Calculations with PBEsol in GPAW supply the maximum shift of a host atom, defect formation energy and outward shift of the neighbours of 10 arsenic vacancies, and these values make up the table below.

```
crystal      crystal structure                                                                 defect  max. shift of a host atom (Å)  defect formation energy (eV)  mean outward shift of neighbours (Å)
Al3Ga2InAs6                 Pm                             As vacancy (site 5 of 6), cell of 23 atoms                           0.52                         2.387                                  −0.2
ScAl2As3                 P-6m2                            As vacancy (next to 6 Al), cell of 23 atoms                           0.11                         1.843                                   0.1
Ga3Sb2As                  Imm2                                           As vacancy, cell of 29 atoms                           0.56                         2.821                                  −0.3
Ca2AuAs                   Immm    As vacancy, −3% biaxial strain in the (110) plane, cell of 31 atoms                           0.13                         2.442                                   0.0
Ga4SbAs3                 P-43m                                           As vacancy, cell of 31 atoms                           0.62                         2.685                                  −0.4
Ga6SbAs5                    Cm                             As vacancy (site 1 of 5), cell of 23 atoms                           0.55                         2.636                                  −0.2
AlAs               zinc blende                                           As vacancy, cell of 31 atoms                           0.26                         4.081                                  −0.3
Sr3AsBr3                 Pm-3m                                           As vacancy, cell of 27 atoms                           0.07                         4.018                                   0.1
Ga2SbAs                  P-4m2  As vacancy, +2.4% biaxial strain in the (001) plane, cell of 31 atoms                           0.60                         3.042                                  −0.4
Ga3AlAs4                  P3m1                             As vacancy (site 4 of 4), cell of 31 atoms                           0.43                         2.972                                  −0.2
```

On the whole, crystals with a larger maximum shift of a host atom have a smaller outward shift of the neighbours. The tendency does not hold in every case. Compare the As vacancy in Ga6SbAs5 and the As vacancy in AlAs: the former has the larger maximum shift of a host atom (0.55 Å against 0.26 Å), but its outward shift of the neighbours is larger (−0.2 Å against −0.3 Å). The maximum shift of a host atom ranges from 0.07 Å for the As vacancy in Sr3AsBr3 to 0.62 Å for the As vacancy in Ga4SbAs3. The defect energies are for neutral defects, with atoms exchanged with the pure elements.